We report the band gaps of 9 crystals of three elements. The values were obtained from r2SCAN+D3(BJ) calculations in the unnamed plane-wave code. The calculations used structures that had previously been relaxed with PBE. The calculations do not provide the mean atomic mass. It is obtained from the formula of each crystal.

| crystal | structure | mean atomic mass (u) | band gap (eV) |
|---|---|---|---|
| Sc2AlN3 | C2/m | 26 | 0.92 |
| MgZn7O8 | Pm | 38 | 1.42 |
| ScAlN2 | C2 | 25 | 1.37 |
| AlGa2N3 | R3 | 35 | 2.87 |
| NbRuO4 | Cmmm | 43 | 0.00 |
| In2SbAs | P-4m2 | 107 | 0.00 |
| Sb4Te3Se3 | C2/m | 111 | 0.00 |
| ScGaN2 | C2 | 36 | 1.92 |
| GdYSb2 | R-3m | 122 | 0.00 |

The mean band gap is 1.77 eV among the 4 crystals that contain nitrogen and 0.28 eV among the others. There is a tendency for the mean atomic mass to be lower where the band gap is larger. MgZn7O8 and Sc2AlN3 run against this tendency. MgZn7O8 has the larger band gap of the two (1.42 eV against 0.92 eV), yet its mean atomic mass is higher (38 u against 26 u).